# Estimated Vickers hardness and density of crystals of space group P3m1 that contain phosphorus

Here are estimated Vickers hardness and density of 14 crystals of space group P3m1 that contain phosphorus. Every number comes from a PET-OMat-S calculation in UPET 0.3.1.

```json
[
  {"crystal": "Ga8Sb7P", "estimated Vickers hardness (GPa)": 4.4, "density (g/cm³)": 5.20},
  {"crystal": "In2AsP", "estimated Vickers hardness (GPa)": 4.2, "density (g/cm³)": 4.97},
  {"crystal": "In3SbP2", "estimated Vickers hardness (GPa)": 3.6, "density (g/cm³)": 4.94},
  {"crystal": "Ga3AsPN", "estimated Vickers hardness (GPa)": 6.3, "density (g/cm³)": 4.89},
  {"crystal": "Ga2AsP", "estimated Vickers hardness (GPa)": 6.3, "density (g/cm³)": 4.56},
  {"crystal": "AlIn2P2N", "estimated Vickers hardness (GPa)": 5.4, "density (g/cm³)": 4.39},
  {"crystal": "Ga6SbP5", "estimated Vickers hardness (GPa)": 6.2, "density (g/cm³)": 4.33},
  {"crystal": "Ga2InP3", "estimated Vickers hardness (GPa)": 6.0, "density (g/cm³)": 4.23},
  {"crystal": "Al2Ga6AsP7", "estimated Vickers hardness (GPa)": 7.0, "density (g/cm³)": 3.74},
  {"crystal": "AlGaInP3", "estimated Vickers hardness (GPa)": 6.0, "density (g/cm³)": 3.72},
  {"crystal": "Al3Ga2InP6", "estimated Vickers hardness (GPa)": 6.5, "density (g/cm³)": 3.32},
  {"crystal": "Al2AsP", "estimated Vickers hardness (GPa)": 6.5, "density (g/cm³)": 2.99},
  {"crystal": "Al6SbP5", "estimated Vickers hardness (GPa)": 6.1, "density (g/cm³)": 2.73},
  {"crystal": "Al3P2N", "estimated Vickers hardness (GPa)": 6.8, "density (g/cm³)": 2.53}
]
```

Crystals with a higher density tend to have a lower estimated Vickers hardness, though not without exceptions. Ga3AsPN and Ga2InP3 do not fit the tendency. The density of Ga3AsPN is higher (4.89 g/cm³ against 4.23 g/cm³), while its estimated Vickers hardness is higher (6.3 GPa against 6.0 GPa).

Mean estimated Vickers hardness: 6.3 GPa for the 7 crystals that contain aluminium, 5.3 GPa for the remaining ones. With density at 4.97 g/cm³ and 4.89 g/cm³, In2AsP and Ga3AsPN are almost equal there, yet their estimated Vickers hardness differs: 4.2 GPa against 6.3 GPa.

Calculations of this kind don't show whether all of these crystals can be made. Some of them exist only on paper.